Listing of band gaps for crystals that contain nitrogen

We calculate band gaps for 12 crystals that contain nitrogen with revPBE+D3(BJ), using CP2K 2026.2, and list them below. The geometries are those relaxed beforehand with PBEsol. The calculations do not produce the mean atomic mass. The formula determines it.

\begin{tabular}{lrrr}
\hline
crystal & structure & band gap (eV) & mean atomic mass (u) \\
\hline
Ga6P5N & P31m & 0.74 & 49 \\
GaN & wurtzite & 1.99 & 42 \\
AlIn2N3 & I-4m2 & 0.62 & 50 \\
Zn2SiGeN4 & Pc & 2.85 & 36 \\
GaAlN2 & Pm & 3.06 & 31 \\
Ga3P2N & Cmc2\_1 & 1.68 & 48 \\
GaSb4N5 & R3m & 0.30 & 63 \\
ZnGeN2 & Pna2\_1 & 1.92 & 42 \\
GaInN2 & Cm & 0.57 & 53 \\
Li2SnN2 & P-3m1 & 2.11 & 32 \\
AlGa2In3N6 & P3m1 & 0.22 & 50 \\
ZnSiN2 & P3m1 & 0.80 & 30 \\
\hline
\end{tabular}

At the top in band gap stands GaAlN2 with 3.06 eV, at the bottom AlGa2In3N6 with 0.22 eV. Sorting by mean atomic mass roughly reverses the order by band gap: the higher the mean atomic mass, the smaller the band gap, on the whole. Compare GaN with ZnSiN2: the mean atomic mass of GaN is higher at 42 u (against 30 u), but its band gap of 1.99 eV is larger than the 0.80 eV of ZnSiN2. Averaged over the 3 crystals that contain indium, the band gap is 0.47 eV. The others average 1.72 eV.

With revPBE+D3(BJ), calculated band gaps tend to fall below measured values.